## Minimum optical phonon frequency and longitudinal speed of sound for a set of crystals of space group R3

In SevenNet, we ran SevenNet-l3i5 calculations on 18 crystals of space group R3. The table holds the resulting minimum optical phonon frequency and longitudinal speed of sound.

\begin{tabular}{lrr}
\hline
crystal & min. optical phonon at Γ (cm⁻¹) & longitudinal speed of sound (km/s) \\
\hline
Li2SnTeO6 & 179.3 & 6.4 \\
Mg2TiGeO6 & 178.3 & 8.0 \\
CaSc2ZrO6 & 163.3 & 7.6 \\
CaSc2TiO6 & 153.2 & 8.1 \\
CaSc2HfO6 & 150.1 & 6.8 \\
LuSc2AlO6 & 150.0 & 7.0 \\
HfTiMn2O6 & 129.9 & 6.0 \\
ScTiGa2O6 & 128.0 & 7.0 \\
Sc2AlBiO6 & 127.0 & 6.3 \\
FeCo6RuSi8 & 126.0 & 6.6 \\
LaScTiAlO6 & 114.7 & 7.0 \\
Co3IrSi3Ge & 87.6 & 5.1 \\
Hf3Si3N8 & 81.5 & 5.8 \\
ScAlGaInS6 & 77.7 & 5.7 \\
Na2TaNbO6 & 71.4 & 5.7 \\
KLiTa2O6 & 71.2 & 4.0 \\
LiTi2SbS6 & 59.2 & 4.6 \\
PbSb2O6 & 28.7 & 3.0 \\
\hline
\end{tabular}

On the whole, the longitudinal speed of sound rises with the minimum optical phonon frequency: where the minimum optical phonon frequency is higher, the longitudinal speed of sound is mostly higher too. Li2SnTeO6 and LuSc2AlO6 go against this tendency. The minimum optical phonon frequency is 179.3 cm⁻¹ for Li2SnTeO6 and 150.0 cm⁻¹ for LuSc2AlO6, so it is higher for Li2SnTeO6, but the longitudinal speed of sound of Li2SnTeO6 is lower: 6.4 km/s compared with 7.0 km/s. A further exception appears when HfTiMn2O6 is compared with LaScTiAlO6. The minimum optical phonon frequency of HfTiMn2O6 is higher, at 129.9 cm⁻¹ versus 114.7 cm⁻¹, while the longitudinal speed of sound of HfTiMn2O6 is lower, at 6.0 km/s versus 7.0 km/s. With 179.3 cm⁻¹, the minimum optical phonon frequency of Li2SnTeO6 is the highest in this table. The minimum optical phonon frequency of PbSb2O6, 28.7 cm⁻¹, is the lowest. Moving one element down its group does not shift the minimum optical phonon frequency in a single direction, as the series CaSc2TiO6 153.2 cm⁻¹, CaSc2ZrO6 163.3 cm⁻¹, CaSc2HfO6 150.1 cm⁻¹ shows.